Below are 10 crystals that contain silver with their Drude plasma energy, product of resistivity and mean free path and basal-plane phonon-limited resistivity at 300 K. All values were calculated with PBEsol using the unnamed code.

```
crystal  structure  Drude plasma energy (eV)  resistivity × mean free path (×10⁻¹⁶ Ω m²)  basal-plane phonon-limited resistivity at 300 K (μΩ cm)
Ag3Pd       I4/mmm                      7.32                                        9.92                                                      1.9
Ag3Au       I4/mmm                      8.41                                        9.23                                                      2.2
Al5Ag       P4/mmm                      9.69                                        6.80                                                      4.0
Ag2AuSn      P-3m1                      8.43                                        8.75                                                      7.8
In2Ag       I4/mcm                      8.14                                        9.36                                                      9.8
AgAu2Sn     P4/mmm                      6.97                                       11.73                                                     11.1
AgPt      I4_1/amd                      4.31                                       13.71                                                     12.2
Ag2AuSb      P-3m1                      7.74                                       10.06                                                     12.4
Ti2CuAg     P4/mmm                      5.63                                        6.44                                                     22.3
TiCoAg2       P4mm                      4.02                                       12.12                                                     37.5
```

On the whole, a higher basal-plane phonon-limited resistivity at 300 K goes along with a lower Drude plasma energy in this table. Ag2AuSn doesn't follow this tendency: its basal-plane phonon-limited resistivity at 300 K is higher than that of Ag3Pd (7.8 μΩ cm against 1.9 μΩ cm), yet its Drude plasma energy is higher (8.43 eV against 7.32 eV). A further case is Ag2AuSb compared with AgAu2Sn. With 12.4 μΩ cm against 11.1 μΩ cm, the basal-plane phonon-limited resistivity at 300 K of Ag2AuSb is higher, yet its Drude plasma energy is higher: 7.74 eV for Ag2AuSb and 6.97 eV for AgAu2Sn.